Crystals that contain manganese: elastic constant C33, bulk modulus and density

The elastic constant C33, bulk modulus and density of 14 crystals that contain manganese were obtained from PET-OMat-S calculations run in UPET, and the results are tabulated here. The column of mean atomic mass was derived from the formulas alone.

| crystal | structure | C33 (GPa) | mean atomic mass (u) | bulk modulus (GPa) | density (g/cm³) |
|---|---|---|---|---|---|
| MnNi5Pt6 | P4/mmm | 283.0 | 126.57 | 223 | 15.856 |
| Mn2Co5Pt3 | P3m1 | 324.3 | 98.98 | 179 | 13.049 |
| Mn2Pd | P-3m1 | 188.6 | 72.10 | 77 | 8.228 |
| Mn2CoPd | P4/mmm | 208.9 | 68.81 | 152 | 8.481 |
| Mn2Fe2Ni3Pd | P4mm | 225.6 | 63.01 | 158 | 8.434 |
| Sr2MnHgO4 | P4/mmm | 18.6 | 61.85 | 33 | 5.798 |
| MnFe2Co | P-6m2 | 427.7 | 56.39 | 198 | 9.133 |
| MnCrSeS | P3m1 | 80.5 | 54.49 | 50 | 5.439 |
| Mn2NiSeS2 | P3m1 | 116.5 | 51.94 | 58 | 5.556 |
| Mn3Co3Si2 | P-4m2 | 188.9 | 49.72 | 127 | 7.287 |
| Mn6AlAgC2 | P4/mmm | 254.2 | 48.85 | 140 | 6.967 |
| Sr2MnFeO6 | P4/mmm | 222.8 | 38.20 | 124 | 5.370 |
| Li2MnCoP2 | P-4m2 | 105.5 | 31.62 | 72 | 3.909 |
| Ca2MnCuO6 | P4/mmm | 257.4 | 29.46 | 135 | 4.422 |

The calculated elastic constant C33 was highest for MnFe2Co (427.7 GPa) and lowest for Sr2MnHgO4 (18.6 GPa). In most cases, a higher elastic constant C33 went with a higher bulk modulus. Ca2MnCuO6 and Mn2CoPd went against this. With an elastic constant C33 of 257.4 GPa, Ca2MnCuO6 exceeded Mn2CoPd, at 208.9 GPa, yet the bulk modulus of Ca2MnCuO6 was 135 GPa and thus lower than the 152 GPa of Mn2CoPd. A mean elastic constant C33 of 292.0 GPa was found for the 3 crystals that contain iron, compared with 184.2 GPa for the remaining ones. Not all of the crystals here are known to be makeable. Calculations of this kind did not decide this, and some exist only on paper.